## Crystals of the Cu3Au type and their maximum zone-centre phonon frequency without LO shift, maximum atomic spin moment and lattice parameter a

For 17 crystals of the Cu3Au type, the maximum zone-centre phonon frequency without LO shift, maximum atomic spin moment and lattice parameter a were calculated with PBEsol, using VASP 6.6.1, and the results are collected in the following table.

| crystal | max. phonon at Γ, no LO shift (cm⁻¹) | max. spin moment of an atom (μB) | a (Å) |
|---|---|---|---|
| MnBe3 | 593.95 | 1.031 | 3.2253 |
| FeCo3 | 308.50 | 2.486 | 3.4840 |
| Co3Mo | 251.57 | 0.204 | 3.5399 |
| Fe3Ge | 287.01 | 2.118 | 3.5838 |
| MnCu3 | 252.43 | 3.561 | 3.6354 |
| Fe3Pd | 292.04 | 2.626 | 3.6653 |
| FeIr3 | 181.26 | 2.354 | 3.7746 |
| AgRu3 | 224.54 | 0.480 | 3.8354 |
| FePt3 | 194.23 | 3.185 | 3.8565 |
| CrPt3 | 207.93 | 2.639 | 3.8598 |
| MnPt3 | 210.43 | 3.683 | 3.8720 |
| Ti3Mn | 294.07 | 2.172 | 3.9288 |
| CoAu3 | 169.88 | 1.628 | 3.9636 |
| FeAu3 | 166.46 | 3.017 | 3.9982 |
| MnAg3 | 184.97 | 4.034 | 4.0261 |
| EuSn3 | 136.20 | 6.512 | 4.6734 |
| EuPb3 | 106.73 | 6.545 | 4.8496 |

A tendency can be seen in the table: a larger lattice parameter a mostly comes with a lower maximum zone-centre phonon frequency without LO shift. Ti3Mn and FeIr3 form an exception: with lattice parameter a values of 3.9288 Å and 3.7746 Å, the maximum zone-centre phonon frequency without LO shift of Ti3Mn (294.07 cm⁻¹) is higher than that of FeIr3 (181.26 cm⁻¹).

The tendency is also not followed by Fe3Pd and Co3Mo. In this pair it is Fe3Pd that has the larger lattice parameter a, at 3.6653 Å compared with 3.5399 Å for Co3Mo. Its maximum zone-centre phonon frequency without LO shift, however, is higher, amounting to 292.04 cm⁻¹ as against 251.57 cm⁻¹. Of the crystals listed, EuPb3 has the largest lattice parameter a, 4.8496 Å, and MnBe3 the smallest, 3.2253 Å.